Given below are mean nearest-neighbour distance, formation energy and density of 8 crystals of two elements, as calculated with PBE+D3 using CP2K. The mean atomic mass column is fixed by composition and is not a result of the calculations.

| crystal | structure | mean nearest-neighbour distance (Å) | formation energy (eV/atom) | density (g/cm³) | mean atomic mass (u) |
|---|---|---|---|---|---|
| SrO | zinc blende | 2.423 | -2.613 | 3.9 | 52 |
| Cd3P2 | Pn-3m | 2.690 | 0.178 | 5.5 | 80 |
| Zn2Al3 | Immm | 2.742 | 0.016 | 4.5 | 42 |
| Al5Cd | P2/m | 2.812 | 0.061 | 4.0 | 41 |
| NaSb | NiAs type | 2.958 | 0.162 | 4.2 | 72 |
| InSn2 | P2 | 3.082 | 0.051 | 6.9 | 117 |
| LaAs | NiAs type | 3.111 | -1.383 | 5.9 | 107 |
| SrCa3 | P6_3/mmc | 3.966 | 0.017 | 1.9 | 52 |

Of all entries, InSn2 has the highest density (6.9 g/cm³) and SrCa3 the lowest (1.9 g/cm³). Where the density is higher, the mean atomic mass is usually higher as well. Against this trend, the mean atomic mass of Al5Cd (41 u) is lower than that of SrCa3 (52 u), even though the density of Al5Cd (4.0 g/cm³) is higher than that of SrCa3 (1.9 g/cm³). SrCa3 has the heavier atoms but is still less dense than Al5Cd. Its atoms take up more room (46.3 Å³ against 17.2 Å³ per atom), and density is mean atomic mass over volume per atom. That explains the difference.